Volume per atom, formation energy and density of states near the Fermi level for a set of crystals that contain nitrogen

The volume per atom, formation energy and density of states near the Fermi level of 11 crystals that contain nitrogen were calculated with PBEsol in VASP 6.6.1, and the results are collected in the following table. These calculations say nothing about whether all of the crystals can be made, and some exist only on paper.

| crystal | volume per atom (Å³) | formation energy (eV/atom) | DOS within 0.2 eV of the Fermi level (states/eV per atom) |
|---|---|---|---|
| CrRuWN3 (P3m1) | 9.407 | -0.198 | 0.560 |
| TaMo3CN3 (P3m1) | 12.152 | -0.276 | 0.586 |
| MnMoCN (P-6m2) | 9.133 | -0.285 | 0.738 |
| Nb4N (Pm-3m) | 15.383 | -0.492 | 0.955 |
| TiWCN (P4/mmm) | 9.832 | -0.703 | 0.450 |
| Sc2CoSiN4 (P-6m2) | 11.264 | -0.847 | 0.807 |
| HfTiRuN3 (Imm2) | 10.645 | -1.170 | 0.383 |
| TiNbVN3 (Imm2) | 9.465 | -1.449 | 0.554 |
| HfNb3N4 (Imm2) | 10.634 | -1.497 | 0.334 |
| Zr2TaNbN4 (Pmm2) | 11.064 | -1.622 | 0.322 |
| GdN (rock salt) | 14.930 | -1.755 | 0.058 |

Among these crystals, Nb4N has the highest density of states near the Fermi level (0.955 states/eV per atom) and GdN the lowest density of states near the Fermi level (0.058 states/eV per atom). Density of states near the Fermi level and formation energy are positively correlated in this set: crystals whose density of states near the Fermi level is higher mostly have a higher formation energy. One exception concerns Nb4N and CrRuWN3. The density of states near the Fermi level is higher for Nb4N (0.955 states/eV per atom) than for CrRuWN3 (0.560 states/eV per atom), whereas the formation energy is lower for Nb4N (-0.492 eV/atom) than for CrRuWN3 (-0.198 eV/atom). CrRuWN3 and TiNbVN3 have nearly the same density of states near the Fermi level (0.560 states/eV per atom and 0.554 states/eV per atom) but clearly different formation energies (-0.198 eV/atom and -1.449 eV/atom).